Table of gap between filled and empty levels, maximum shift of a host atom and maximum atomic spin moment for point defects in crystals that contain calcium

Here you find 14 point defects in crystals that contain calcium. For each of them, the gap between filled and empty levels, maximum shift of a host atom and maximum atomic spin moment were calculated with PBEsol in VASP 6.6.1, and the table shows the results.

```
crystal,crystal structure,defect,gap between filled and empty levels (eV),max. shift of a host atom (Å),max. spin moment of an atom (μB)
CaCN2,R-3m,"C vacancy, −0.5% biaxial strain in the (0001) plane, cell of 31 atoms",0.926,0.60,0.489
Sr3CaHF7,Amm2,"F vacancy (site 4 of 5), cell of 23 atoms",0.589,0.08,0.041
Ca2AsCl,P3m1,"Cl vacancy, cell of 35 atoms",0.302,0.07,0.027
BaCaGa4O8,Imm2,"Ga vacancy, cell of 27 atoms",0.285,0.27,0.531
CaH2CClO3,C2/m,"Li interstitial, cell of 33 atoms",0.167,1.51,0.152
CaTi4P6O24,R-3,"Ti vacancy (site 1 of 2), cell of 34 atoms",0.042,0.51,0.474
Ca6MnN5,P6_3/mcm,"Ca interstitial, cell of 25 atoms",0.000,2.01,2.031
CaF2,fluorite,"Ca vacancy, cell of 47 atoms",0.000,0.15,0.148
CaMg4O5,R-3m,"Ca vacancy, cell of 39 atoms",0.000,0.10,0.199
CaLiP,P-62m,"P vacancy (next to 3 Ca and 6 Li), cell of 26 atoms",0.000,0.09,0.034
Ca6HfO8,Fm-3m,"Ca vacancy, cell of 29 atoms",0.000,0.15,0.235
CaMg3H8,Immm,"H vacancy (next to 1 Ca, 1 H and 2 Mg), cell of 23 atoms",0.000,0.26,0.071
CaNi2O4,I4_1/a,"Ca vacancy, cell of 27 atoms",0.000,1.17,0.732
CaIn2O4,spinel,"Ca vacancy, cell of 27 atoms",0.000,0.12,0.382
```

In most cases, the crystals whose maximum shift of a host atom is larger are also those whose maximum atomic spin moment is larger. The Li interstitial in CaH2CClO3 and the Ga vacancy in BaCaGa4O8 go against this tendency. The maximum shift of a host atom is 1.51 Å for the Li interstitial in CaH2CClO3 and 0.27 Å for the Ga vacancy in BaCaGa4O8, so it is larger for the Li interstitial in CaH2CClO3, but the maximum atomic spin moment of the Li interstitial in CaH2CClO3 is smaller: 0.152 μB compared with 0.531 μB.